Table of volume per atom and net spin moment per atom for crystals that contain scandium

Each row holds one of 13 crystals that contain scandium. The columns give volume per atom and net spin moment per atom. The values come from calculations with PBE in VASP 6.6.1.

```
crystal,structure,volume per atom (Å³),net moment per atom (μB)
Sc6Ni16Os7,Fm-3m,14.11,0.00
Sc2Cr3Si5,Ibam,14.76,0.00
Sc2Ti5Ni21,P-3m1,11.93,0.00
ScMn8Al4,C2,13.26,0.00
Sc5NiSb9,P4/n,23.70,0.00
Sc3NiB4,Immm,13.02,0.00
Sc5MnBi3,P6_3/mcm,22.86,0.05
ScAl8Fe4,I4/mmm,14.22,0.40
Sc2FeIr5B2,P4/mbm,13.50,0.43
ScFe4P2,P4_2/mnm,12.09,0.53
Sc3Mn2Pd4Pb6,Immm,22.13,0.59
Sc2InFe2,P4/mbm,18.03,0.66
LiScMn2O4,P4/mmm,10.61,0.80
```

Across this table, knowing the net spin moment per atom of a crystal says little about its volume per atom. Split the table by whether the crystals contain nickel. The 4 that do have a mean net spin moment per atom of 0.00 μB. The others have a mean of 0.38 μB.